## Table of crystals that contain tin with their computed electron mean free path at 300 K, phonon-limited resistivity at 300 K and density of states near the Fermi level

What you see in the table are the electron mean free path at 300 K, phonon-limited resistivity at 300 K and density of states near the Fermi level of 7 crystals that contain tin, calculated with r2SCAN using the unnamed code.

| crystal | electron mean free path at 300 K (nm) | resistivity from phonons at 300 K (μΩ cm) | DOS within 0.2 eV of the Fermi level (states/eV per atom) |
|---|---|---|---|
| YSn3 (Cu3Au type) | 3.68 | 27.07 | 0.521 |
| InCuSn (R-3m) | 13.79 | 8.44 | 0.354 |
| In2Ni3Sn (P6/mmm) | 14.44 | 9.22 | 0.538 |
| La3SnO (Pm-3m) | 2.74 | 42.40 | 0.933 |
| In2Cu2SnSb (P-4m2) | 11.61 | 11.30 | 0.322 |
| ZrNi2Sn (P6_3/mmc) | 5.86 | 34.67 | 0.654 |
| AuSn (P2_1/m) | 7.11 | 13.21 | 0.396 |

As a rough pattern, crystals with a higher phonon-limited resistivity at 300 K also tend to have a higher density of states near the Fermi level, though not every pair follows it. AuSn and In2Ni3Sn go against the trend. AuSn has the higher phonon-limited resistivity at 300 K of the two (13.21 μΩ cm versus 9.22 μΩ cm), but its density of states near the Fermi level of 0.396 states/eV per atom is lower than the 0.538 states/eV per atom we get for In2Ni3Sn. Averaged over the 3 crystals that contain indium, the density of states near the Fermi level is 0.405 states/eV per atom. Over the remaining crystals it is 0.626 states/eV per atom. The density of states near the Fermi level spans from 0.322 states/eV per atom for In2Cu2SnSb up to 0.933 states/eV per atom for La3SnO.